For this sheet I ran LDA calculations in CP2K on 6 sheets that contain antimony. The table gives the resulting effective electron mass, minimum direct gap and electron affinity.

```json
[
  {"crystal": "Ge3Sb2O9", "form": "2 layers", "electron mass (mₑ)": 1.97, "minimum direct gap (eV)": 3.8, "electron affinity (eV)": 2.3},
  {"crystal": "SbI3", "form": "single layer", "electron mass (mₑ)": 0.32, "minimum direct gap (eV)": 2.3, "electron affinity (eV)": 4.2},
  {"crystal": "Bi2Sb2Te5S", "form": "single layer", "electron mass (mₑ)": 0.10, "minimum direct gap (eV)": 0.9, "electron affinity (eV)": 4.6},
  {"crystal": "Sn2BiSb3Te8", "form": "single layer", "electron mass (mₑ)": 0.10, "minimum direct gap (eV)": 0.8, "electron affinity (eV)": 4.5},
  {"crystal": "BiSbTe3", "form": "2 layers", "electron mass (mₑ)": 0.08, "minimum direct gap (eV)": 0.5, "electron affinity (eV)": 4.6},
  {"crystal": "BiSb3Te6", "form": "2 layers", "electron mass (mₑ)": 0.08, "minimum direct gap (eV)": 0.4, "electron affinity (eV)": 4.6}
]
```

Crystals with a larger electron affinity mostly have a smaller effective electron mass.